### Table of birefringence, effective hole mass, Young's modulus and minimum direct gap for crystals that contain lithium

Each of the 8 crystals that contain lithium in the table was calculated with PBEsol in VASP, and the columns give the resulting birefringence, effective hole mass, Young's modulus and minimum direct gap.

| crystal | structure | birefringence, extraordinary less ordinary index | hole mass (mₑ) | Young's modulus (GPa) | minimum direct gap (eV) |
|---|---|---|---|---|---|
| LiCl | wurtzite | 0.0094 | 1.3 | 21.2 | 5.85 |
| LiAgCl2 | R3m | 0.0033 | 1.9 | 12.8 | 2.22 |
| LiCSN | P6_3mc | 0.3448 | 1.6 | 13.6 | 4.41 |
| Li4Br3Cl | Pm-3m | 0.0000 | 1.1 | 49.0 | 5.25 |
| LiBr | wurtzite | 0.0118 | 1.0 | 16.4 | 4.83 |
| LiHfAlPd | F-43m | 0.0000 | 0.7 | 190.6 | 1.33 |
| LiCl | rock salt | 0.0000 | 1.1 | 58.5 | 6.37 |
| Li3TaS4 | P-43m | 0.0000 | 2.0 | 16.5 | 3.45 |

In this table, the birefringence tends to fall as the Young's modulus rises. LiBr has a higher Young's modulus than LiAgCl2 (16.4 GPa against 12.8 GPa), yet its birefringence is higher: 0.0118 against 0.0033.